## Computed mean nearest-neighbour distance and density for crystals that contain arsenic

Below are calculated mean nearest-neighbour distance and density for 9 crystals that contain arsenic. The values come from PET-OMat-S calculations run in UPET. Mean atomic masses are taken from the chemical formula, not calculated.

<table>
<tr><th>crystal</th><th>mean nearest-neighbour distance (Å)</th><th>mean atomic mass (u)</th><th>density (g/cm³)</th></tr>
<tr><td>TlPd5As (P4/mmm)</td><td>2.619</td><td>116</td><td>11.3</td></tr>
<tr><td>Cs2KAsI6 (Fm-3m)</td><td>3.247</td><td>114</td><td>3.8</td></tr>
<tr><td>Ga3In4Sb4As3 (Cm)</td><td>2.639</td><td>99</td><td>5.3</td></tr>
<tr><td>TaNb5As3P3 (Cm)</td><td>2.570</td><td>80</td><td>7.9</td></tr>
<tr><td>In2AsN (I-42d)</td><td>2.331</td><td>80</td><td>6.1</td></tr>
<tr><td>Ca4AsPI2 (C2/m)</td><td>3.003</td><td>65</td><td>3.5</td></tr>
<tr><td>Ba2VAsO6 (P4/mmm)</td><td>2.155</td><td>50</td><td>6.2</td></tr>
<tr><td>Sc2AsP (P4/mmm)</td><td>2.703</td><td>49</td><td>4.1</td></tr>
<tr><td>LiFeAs (P4/nmm)</td><td>2.477</td><td>46</td><td>5.3</td></tr>
</table>

Of all entries, the mean nearest-neighbour distance is largest for Cs2KAsI6, at 3.247 Å, and smallest for Ba2VAsO6, at 2.155 Å. A larger mean nearest-neighbour distance mostly goes with a lower density. Compare TlPd5As and In2AsN: mean nearest-neighbour distance 2.619 Å and 2.331 Å, density 11.3 g/cm³ and 6.1 g/cm³. Despite the larger mean nearest-neighbour distance, TlPd5As has the higher density. TlPd5As and Ga3In4Sb4As3 have nearly the same mean nearest-neighbour distance (2.619 Å and 2.639 Å) but clearly different densities (11.3 g/cm³ and 5.3 g/cm³).